Here are 10 crystals of space group P-62m with their maximum atomic spin moments. The values come from LAK calculations run in VASP. The crystal structures were relaxed with PBE beforehand. Mean atomic mass comes from the formula alone, not from the calculations.

| crystal | max. spin moment of an atom (μB) | mean atomic mass (u) |
|---|---|---|
| FePtSb | 3.081 | 124.2 |
| FePtP | 3.070 | 94.0 |
| MnPdAs | 4.117 | 78.8 |
| Mn2Sb | 3.697 | 77.2 |
| CrNiAs | 3.394 | 61.9 |
| Mn2As | 3.548 | 61.6 |
| Co2P | 1.412 | 49.6 |
| MnNiP | 3.438 | 48.2 |
| Mn2P | 3.161 | 46.9 |
| NbVCrN3 | 1.669 | 39.6 |

Within this table, knowing the maximum atomic spin moment doesn't help much in guessing the mean atomic mass. Mean maximum atomic spin moment: 3.592 μB for the 5 crystals that contain manganese, 2.525 μB for all others. The largest maximum atomic spin moment belongs to MnPdAs (4.117 μB), the smallest to Co2P (1.412 μB). The series Mn2P 3.161 μB, Mn2As 3.548 μB, Mn2Sb 3.697 μB swaps one element for the next one down the group, and the maximum atomic spin moment climbs every time.